**Crystals of space group P3m1 and their calculated mean nearest-neighbour distance, elastic constant C44, minimum optical phonon frequency and Young's modulus**

This table gathers calculated values of the mean nearest-neighbour distance, elastic constant C44, minimum optical phonon frequency and Young's modulus for 16 crystals of space group P3m1. All of them come from PET-OMat-S calculations run in UPET.

\begin{tabular}{lrrrr}
\hline
crystal & mean nearest-neighbour distance (Å) & C44 (GPa) & min. optical phonon at Γ (cm⁻¹) & Young's modulus (GPa) \\
\hline
Cs3SbAsBr9 & 2.9624 & 4.69 & 13.37 & 11.75 \\
AuPdSn2 & 2.7880 & 30.33 & 31.04 & 41.29 \\
Mn3Cu2PtSb3 & 2.6508 & 26.96 & 45.83 & 81.34 \\
Zn5CuTe6 & 2.6458 & 14.18 & 20.96 & 46.65 \\
Ga2InBi2P & 2.6382 & 15.81 & 24.96 & 39.74 \\
Al3CoIr4 & 2.5613 & 91.83 & 42.21 & 291.13 \\
CoPt2Mo3Si3 & 2.4645 & 38.58 & 48.24 & 104.02 \\
Ti2TaCo8Mo & 2.4594 & 62.86 & 41.90 & 226.12 \\
Zn6Se5S & 2.4510 & 23.56 & 32.77 & 70.93 \\
TiCo8Mo3 & 2.4457 & 81.19 & 33.15 & 252.02 \\
AlCo2Ag2As & 2.4397 & 27.42 & 87.53 & 69.33 \\
TaW2CN2 & 2.1898 & 159.82 & 99.21 & 490.04 \\
NbMo2CN2 & 2.1839 & 167.79 & 142.54 & 476.96 \\
VGaSnC & 2.0987 & 32.59 & 69.03 & 84.63 \\
Si4GeSnC4 & 1.9713 & 75.15 & 81.58 & 209.91 \\
Si2SnC5 & 1.7412 & 82.78 & 76.10 & 219.36 \\
\hline
\end{tabular}

Among all entries, TaW2CN2 shows the highest Young's modulus and Cs3SbAsBr9 the lowest Young's modulus, with values of 490.04 GPa and 11.75 GPa respectively. Comparing the columns shows that a higher Young's modulus mostly accompanies a higher elastic constant C44, even if the pattern has exceptions. Not every pair fits the tendency. The elastic constant C44 of AuPdSn2 (30.33 GPa) is higher than that of Zn6Se5S (23.56 GPa), but the Young's modulus of AuPdSn2, 41.29 GPa, is lower than the 70.93 GPa found for Zn6Se5S.